# Table of lattice parameter a, density, effective electron mass and minimum direct gap for crystals with the cubic perovskite structure

The following entries cover 13 crystals with the cubic perovskite structure. Their lattice parameter a, density, effective electron mass and minimum direct gap are calculated values, obtained with optB88-vdW in CP2K.

| crystal | a (Å) | density (g/cm³) | electron mass (mₑ) | minimum direct gap (eV) |
|---|---|---|---|---|
| SrSnO3 | 4.12 | 6.04 | 0.16 | 1.5 |
| BaZrO3 | 4.24 | 6.03 | 0.48 | 3.4 |
| SrTiO3 | 3.93 | 5.00 | 0.57 | 2.2 |
| CsSnCl3 | 5.60 | 3.38 | 0.20 | 1.0 |
| CsHgF3 | 4.64 | 6.47 | 0.33 | 2.6 |
| CsGeCl3 | 5.31 | 3.47 | 0.19 | 1.1 |
| SrHfO3 | 4.11 | 7.51 | 0.48 | 4.3 |
| SrZrO3 | 4.17 | 5.18 | 0.50 | 3.7 |
| BaTiO3 | 4.03 | 5.91 | 0.59 | 1.9 |
| CsCdF3 | 4.53 | 5.41 | 0.41 | 4.3 |
| CsPbCl3 | 5.69 | 4.03 | 0.27 | 2.1 |
| CsCdCl3 | 5.30 | 3.93 | 0.24 | 2.1 |
| CsCaF3 | 4.55 | 4.06 | 0.45 | 7.1 |

Of the crystals listed, BaTiO3 has the largest effective electron mass, at 0.59 mₑ, and SrSnO3 the smallest, at 0.16 mₑ. On the whole, the lattice parameter a is smaller where the effective electron mass is larger. Compared with SrSnO3, CsHgF3 has the larger effective electron mass (0.33 mₑ against 0.16 mₑ) and yet the larger lattice parameter a (4.64 Å against 4.12 Å).